The values of formation energy, mean nearest-neighbour distance, minimum direct gap and density in the table come from LAK calculations in VASP on 8 crystals of two elements.

```
crystal,structure,formation energy (eV/atom),mean nearest-neighbour distance (Å),minimum direct gap (eV),density (g/cm³)
CdBr2,fluorite,-0.9997,3.0504,1.926,5.2
OsTe2,Pa-3,-0.0833,2.7001,0.398,10.7
SiO2,P6_222,-3.0581,1.6055,6.231,2.5
GaP,zinc blende,-0.5820,2.3893,2.586,4.0
Si3Ge,P3m1,0.0352,2.3806,1.523,3.1
SiGe,Pmma,0.0294,2.4098,1.146,3.8
OsSe2,Pa-3,-0.1872,2.5119,0.578,10.5
SiGe3,P-4m2,0.0262,2.4573,1.133,4.4
```

Crystals with a larger mean nearest-neighbour distance mostly have a higher density as well. CdBr2 and OsTe2 run against this tendency: CdBr2 has the larger mean nearest-neighbour distance of the two (3.0504 Å against 2.7001 Å), yet its density, 5.2 g/cm³, is lower than that of OsTe2, 10.7 g/cm³. The mean nearest-neighbour distance reaches its maximum for CdBr2 (3.0504 Å) and its minimum for SiO2 (1.6055 Å).